**Calculated maximum shift of a host atom and defect formation energy for point defects in crystals that contain carbon**

The table holds calculated maximum shift of a host atom and defect formation energy for 11 point defects in crystals that contain carbon. All runs used MACE-MPA-0 in MACE 0.3.16.

| crystal | crystal structure | defect | max. shift of a host atom (Å) | defect formation energy (eV) |
|---|---|---|---|---|
| Si2Pb3C | I-4m2 | Si vacancy, cell of 29 atoms | 0.373 | -0.65 |
| Ta2C | CdI2 type | Ta vacancy, cell of 26 atoms | 0.061 | 4.40 |
| SiSnC2 | P-4m2 | Si vacancy, cell of 31 atoms | 0.316 | 4.73 |
| Si7SnC8 | Pm | C interstitial, cell of 33 atoms | 0.588 | 3.43 |
| LaC2 | I4/mmm | C interstitial, cell of 25 atoms | 0.505 | 1.15 |
| Hf3WC4 | R-3m | W vacancy, cell of 31 atoms | 0.077 | 4.51 |
| Nb3P2C | R32 | O interstitial, cell of 25 atoms | 0.579 | -0.43 |
| TiTa3C4 | Pm-3m | Ti-on-Ta antisite, cell of 32 atoms | 0.021 | -0.68 |
| SnGeSiC | P3m1 | Si vacancy (next to 1 C), cell of 31 atoms | 0.413 | 1.90 |
| C | diamond | C interstitial, cell of 55 atoms | 0.615 | 7.97 |
| Si5GeC6 | P3m1 | Cu interstitial, cell of 49 atoms | 0.097 | 4.83 |

There is no evident trend connecting the maximum shift of a host atom with the defect formation energy in these data. I note that the C interstitial in Si7SnC8 and the O interstitial in Nb3P2C are close in maximum shift of a host atom, 0.588 Å versus 0.579 Å, yet far apart in defect formation energy, 3.43 eV versus -0.43 eV.

All defects are neutral. Their energies refer to atoms exchanged with the pure elements.